The table below lists the density and mean nearest-neighbour distance of 11 crystals that contain tungsten, which I calculated with SevenNet-l3i5+D3(BJ) in SevenNet. The mean atomic mass was derived from the formula rather than from the runs.

| crystal | mean atomic mass (u) | density (g/cm³) | mean nearest-neighbour distance (Å) |
|---|---|---|---|
| WTeSe (P-6m2) | 130.1 | 9.794 | 2.633 |
| W2Se3S (P3m1) | 106.1 | 9.145 | 2.497 |
| W2TeS3 (P3m1) | 98.6 | 8.588 | 2.468 |
| WSeS (Pm) | 98.3 | 8.779 | 2.453 |
| WMoSe2S2 (Cm) | 83.6 | 7.482 | 2.452 |
| WMoSe2S2 (Pm) | 83.6 | 7.599 | 2.449 |
| WMo2Se2S4 (Cm) | 73.5 | 6.777 | 2.433 |
| WMoSeS3 (P3m1) | 75.8 | 7.009 | 2.429 |
| W4SeS7 (P3m1) | 86.6 | 8.107 | 2.420 |
| W4SeS7 (R3m) | 86.6 | 8.180 | 2.418 |
| WMoS4 (R3m) | 68.0 | 6.516 | 2.407 |

Crystals with a higher mean atomic mass mostly had a higher density as well. W2TeS3 and WSeS did not fit this. The mean atomic mass of W2TeS3 was higher (98.6 u against 98.3 u), but its density was lower, 8.588 g/cm³ against 8.779 g/cm³. The lowest density belonged to WMoS4 (6.516 g/cm³) and the highest density to WTeSe (9.794 g/cm³). Taking only the 5 crystals that contain molybdenum, I got a mean density of 7.077 g/cm³. The others gave a mean of 8.765 g/cm³.